For 11 point defects in crystals that contain ruthenium, the distance to the site's neighbours, change in volume per atom and density of states near the Fermi level were calculated with PBEsol in Quantum ESPRESSO 7.5 and are given in the table.

| crystal | crystal structure | defect | mean distance to neighbours (Å) | change in volume (%) | DOS within 0.4 eV of the Fermi level (states/eV per atom) |
|---|---|---|---|---|---|
| Nb3RuN4 | P3m1 | 16.7% Sn, −0.75% biaxial strain in the (0001) plane | 2.9061 | 7.84 | 0.45 |
| NiRuMo6 | Pm-3 | Al-doped, cell of 32 atoms | 2.7520 | 0.61 | 1.06 |
| RhRu9 | P-6m2 | 11.1% Pd | 2.7153 | 0.95 | 0.92 |
| IrRu | R-3m | Ni-doped, cell of 32 atoms | 2.6753 | -0.50 | 0.94 |
| TaCo2Ru | P4/mmm | Pd-doped, cell of 32 atoms | 2.6274 | 0.16 | 1.01 |
| LaRu2Si2 | I4/mmm | 25% Sb | 2.5664 | 5.71 | 0.48 |
| ZrTiRuN3 | P3m1 | 8.33% S | 2.3925 | 6.15 | 0.33 |
| RuO2 | rutile | 25% F | 2.1250 | 4.55 | 0.51 |
| YRu3B2 | P6/mmm | 8.33% C | 2.1142 | -0.34 | 0.64 |
| IrRuO4 | Cmmm | Nb-doped, cell of 24 atoms | 1.9801 | 1.67 | 0.52 |
| SrRuO3 | Imma | 8.33% N | 1.7961 | -0.29 | 0.49 |

On the whole, as change in volume per atom rises, density of states near the Fermi level falls, with some departures. Compare Al-doped NiRuMo6 with YRu3B2 with 8.33% C: change in volume per atom 0.61 % against -0.34 %, density of states near the Fermi level 1.06 states/eV per atom against 0.64 states/eV per atom. The change in volume per atom of Al-doped NiRuMo6 is larger, yet its density of states near the Fermi level is higher. Density of states near the Fermi level ranges from 0.33 states/eV per atom for ZrTiRuN3 with 8.33% S to 1.06 states/eV per atom for Al-doped NiRuMo6.